## Comparing formation energy and minimum direct gap in crystals of space group Cm

Using VASP with HSE06, the formation energy and minimum direct gap were calculated for 17 crystals of space group Cm. The table below shows what came out.

\begin{tabular}{lrr}
\hline
crystal & formation energy (eV/atom) & minimum direct gap (eV) \\
\hline
Au2HgSiTe3S & -0.155 & 0.836 \\
Ag2HgSiTe3Se & -0.240 & 0.871 \\
Ge2Bi2Se5 & -0.256 & 0.776 \\
Cu2HgSiTeSeS2 & -0.393 & 1.294 \\
ZnInAgTe3 & -0.468 & 1.002 \\
AlCdAgTe3 & -0.507 & 1.294 \\
Al4GaAsP4 & -0.665 & 2.601 \\
Zn3HgSe4 & -0.708 & 1.490 \\
Ga2B3N5 & -0.744 & 5.108 \\
MgInAgSe3 & -0.828 & 1.246 \\
Na2CdSnSe3S & -0.835 & 2.035 \\
MgZn3Se4 & -0.995 & 2.575 \\
MgVPO6 & -2.450 & 3.983 \\
MgTaVO6 & -2.718 & 4.035 \\
LaY2Sc3O9 & -3.629 & 5.033 \\
ThZrTiO6 & -3.632 & 5.121 \\
LaLu3Y2O9 & -3.650 & 5.552 \\
\hline
\end{tabular}

Of all the crystals in the table, LaLu3Y2O9 has the largest minimum direct gap, at 5.552 eV, and Ge2Bi2Se5 has the smallest minimum direct gap, at 0.776 eV. As a rule, crystals with a larger minimum direct gap have a lower formation energy, though the rule does not hold in every case. One exception is given by Al4GaAsP4 and MgInAgSe3, with values of minimum direct gap of 2.601 eV and 1.246 eV and values of formation energy of −0.665 eV/atom and −0.828 eV/atom. Here the crystal with the larger minimum direct gap, Al4GaAsP4, has the higher formation energy. A second exception appears when we compare Ga2B3N5 with MgZn3Se4. The minimum direct gap of Ga2B3N5 is 5.108 eV, against 2.575 eV for MgZn3Se4, yet its formation energy of −0.744 eV/atom is higher than the −0.995 eV/atom of MgZn3Se4. For Ga2B3N5 the minimum direct gap is 5.108 eV, and for LaY2Sc3O9 it is 5.033 eV, which is very close. The formation energy of the two is not close at all: −0.744 eV/atom compared with −3.629 eV/atom. Taking the mean minimum direct gap over the 5 crystals that contain oxygen gives 4.745 eV. For the remaining crystals, the mean is 1.761 eV.

Calculations of this kind do not tell us whether all of these crystals can actually be made. Some of them exist only on paper.